# Calculated band gap and density of crystals of space group C222_1

For each of 11 crystals of space group C222_1, the table shows the band gap and density. These figures were computed with PBE, using Quantum ESPRESSO.

```
crystal    band gap (eV)  density (g/cm³)
SiCO4               6.41              2.7
Li2AlGaO4           3.86              3.2
SiGeO4              4.24              3.0
AlGaBP3             1.23              3.2
AlGaBAs3            1.12              4.6
GaPO4               4.42              3.1
Si2Ge3Pb            0.00              5.3
Ti3MoN2             0.00              5.9
AlGaBSb3            0.51              5.1
SiO2                5.55              2.1
AlGaBN3             3.01              4.5
```

The mean band gap is 4.90 eV for the 5 crystals that contain oxygen and 0.98 eV for all others. As a rule here, the band gap is smaller in crystals whose density is higher. Compare SiCO4 with SiO2. With 2.7 g/cm³ against 2.1 g/cm³, SiCO4 has the higher density. Its band gap, however, is larger, at 6.41 eV against 5.55 eV.

As a rule, PBE underestimates band gaps compared with measurement.